### Results for crystals of two elements: density and bulk modulus

Calculated with PBE+SOC in the unnamed plane-wave code, the density and bulk modulus of 11 crystals of two elements are collected in the table below.

| crystal | structure | density (g/cm³) | bulk modulus (GPa) |
|---|---|---|---|
| BaSr3 | Fm-3m | 2.95 | 11 |
| HfN | rock salt | 13.61 | 265 |
| TlCl | rock salt | 5.76 | 18 |
| CdSe | wurtzite | 5.34 | 45 |
| ScN | rock salt | 4.27 | 200 |
| BaCa3 | Fm-3m | 2.31 | 14 |
| HfC | rock salt | 12.61 | 235 |
| TiC | rock salt | 4.89 | 252 |
| TlI | rock salt | 6.16 | 14 |
| NbN | rock salt | 8.22 | 308 |
| TaC | rock salt | 14.31 | 325 |

The density and the bulk modulus mostly rise together across the table. The tendency fails for TlI and ScN. Although TlI has the higher density, 6.16 g/cm³ against 4.27 g/cm³, its bulk modulus of 14 GPa is lower than the 200 GPa of ScN. Split by whether they contain carbon, the crystals differ in mean density: 10.60 g/cm³ for those 3, 6.08 g/cm³ for the others. At 14.31 g/cm³, the density of TaC is the highest in the set, and at 2.31 g/cm³, that of BaCa3 is the lowest.